We calculated the effective hole mass and minimum direct gap of 8 crystals that contain oxygen with PBE, running the calculations in GPAW. The table gathers the results. The structures used here were relaxed beforehand with PBEsol, another method. Note the difference in origin: the mean atomic mass follows from the formula, not from the calculations.

| crystal | mean atomic mass (u) | hole mass (mₑ) | minimum direct gap (eV) |
|---|---|---|---|
| NbAsO4 (Cmmm) | 39 | 1.5 | 0.6 |
| SiGe2SnO8 (Cmm2) | 35 | 1.4 | 1.8 |
| PbTe2O6 (P2_1/c) | 62 | 2.1 | 2.0 |
| HfPbO3 (P4mm) | 87 | 0.6 | 2.6 |
| LaAl2BiO6 (I-42m) | 50 | 1.2 | 2.7 |
| NaLiNb2O6 (R3) | 31 | 2.7 | 3.2 |
| LaYAl2O6 (R32) | 38 | 1.0 | 4.6 |
| LuPO4 (P6_222) | 45 | 4.4 | 5.4 |

For effective hole mass and minimum direct gap, this table shows no clear relation. Scanning the minimum direct gap column, you will find the largest value for LuPO4, at 5.4 eV, and the smallest for NbAsO4, at 0.6 eV.